# Crystals that contain gallium: band gaps

This table gives the band gaps of 11 crystals that contain gallium. The figures were calculated, using r2SCAN within VASP. Note for reference: the atomic positions and cells were relaxed with PBE before these calculations were run. Bear in mind that the mean atomic mass is a property of the formula alone and not an output of the calculations.

| crystal | structure | band gap (eV) | mean atomic mass (u) |
|---|---|---|---|
| La6GaAs | P4/mmm | 0.0 | 122.26 |
| Ga2SbAs | Pmm2 | 0.0 | 84.03 |
| Ga5Sb2As3 | R3m | 0.0 | 81.69 |
| Ga4Sb2AsP | P-42m | 0.2 | 78.54 |
| Ga2NiAg | Amm2 | 0.0 | 76.50 |
| SrLuGaO4 | I4mm | 4.2 | 56.62 |
| Mn6GaCdC2 | P4/mmm | 0.0 | 53.58 |
| Al2GaB3As6 | Cm | 0.6 | 50.47 |
| Al2Ga3P5 | R3m | 1.9 | 41.80 |
| Sc3AlGa2N6 | P3m1 | 3.0 | 32.11 |
| Al2GaBN4 | Cm | 3.5 | 23.82 |

As a general trend, a crystal with a higher mean atomic mass tends to have a smaller band gap. One case running against this is Ga4Sb2AsP, whose mean atomic mass (78.54 u) exceeds that of Mn6GaCdC2 (53.58 u) while its band gap (0.2 eV) is larger than that of Mn6GaCdC2 (0.0 eV). Compare also SrLuGaO4 with Al2Ga3P5. Of the two, SrLuGaO4 has the higher mean atomic mass, 56.62 u as opposed to 41.80 u, and yet the larger band gap, 4.2 eV as opposed to 1.9 eV. These results do not tell us which of the crystals can be made. Some of them exist only on paper.